Results for crystals that contain zinc: band gap and volume per atom

The table lists the band gap and volume per atom of 9 crystals that contain zinc, calculated with PBE in VASP 6.6.1. Mean atomic masses follow from the composition and are not outputs of the calculations.

| crystal | band gap (eV) | volume per atom (Å³) | mean atomic mass (u) |
|---|---|---|---|
| Zn2CoAg (P4/mmm) | 0.0 | 13.97 | 74.4 |
| LiScZn2O4 (P4/mmm) | 0.0 | 11.24 | 30.8 |
| Hf2Zn3Rh3 (P4mm) | 0.0 | 15.99 | 107.7 |
| ZnAlGa2 (Amm2) | 0.0 | 18.77 | 58.0 |
| ZnCdTeSe (Pmm2) | 0.5 | 29.59 | 96.1 |
| ErZn (CsCl type) | 0.0 | 22.99 | 116.3 |
| MgZn2O3 (Ama2) | 1.6 | 15.06 | 33.8 |
| LiZnSn2 (P-3m1) | 0.0 | 22.75 | 77.4 |
| Zn2Pb (cubic Laves) | 0.0 | 21.07 | 112.7 |

The largest volume per atom belongs to ZnCdTeSe (29.59 Å³), the smallest to LiScZn2O4 (11.24 Å³). Crystals with a larger volume per atom tend to have a higher mean atomic mass as well. Compared with Zn2Pb, ZnCdTeSe has a larger volume per atom, 29.59 Å³ against 21.07 Å³, and nevertheless a lower mean atomic mass, 96.1 u against 112.7 u.